# Substitution energy and distance to the site's neighbours for a set of point defects in crystals that contain hafnium

For 9 point defects in crystals that contain hafnium I computed substitution energy and distance to the site's neighbours at the r2SCAN level in VASP. The table gives the values.

| crystal | crystal structure | defect | substitution energy (eV) | mean distance to neighbours (Å) |
|---|---|---|---|---|
| Zr2HfTiO8 | I-42m | S-doped, cell of 24 atoms | 4.25 | 2.405 |
| Hf3Se5S | – | As-doped, sheet, cell of 36 atoms | 2.75 | 2.626 |
| HfTiS4 | Pc | P-doped, cell of 24 atoms | 2.06 | 2.525 |
| ZrHfTaS6 | – | As-doped, sheet, cell of 27 atoms | 2.05 | 2.620 |
| HfTiB4 | P6/mmm | V-doped, cell of 24 atoms | 1.22 | 2.368 |
| HfTiC | Cmmm | Zr-doped, cell of 24 atoms | 0.40 | 2.265 |
| Hf3TiN4 | Pmmm | Zr-doped, cell of 32 atoms | 0.06 | 2.268 |
| Hf3TiC4 | Pm-3m | N-doped, cell of 32 atoms | -2.28 | 2.293 |
| HfBe2 | P6/mmm | As-doped, cell of 36 atoms | -2.32 | 2.253 |

- Crystals with a larger distance to the site's neighbours mostly have a higher substitution energy as well.
- As-doped ZrHfTaS6 and S-doped Zr2HfTiO8 are an exception. As-doped ZrHfTaS6 has the larger distance to the site's neighbours (2.620 Å against 2.405 Å). Yet its substitution energy is lower, at 2.05 eV against 4.25 eV.
- Likewise, N-doped Hf3TiC4 does not follow the tendency when compared with Zr-doped HfTiC. With 2.293 Å it has the larger distance to the site's neighbours (against 2.265 Å for Zr-doped HfTiC), while its substitution energy is lower than that of Zr-doped HfTiC, at -2.28 eV versus 0.40 eV.

All defects are taken as neutral. Their energies refer to atoms exchanged with the pure elements.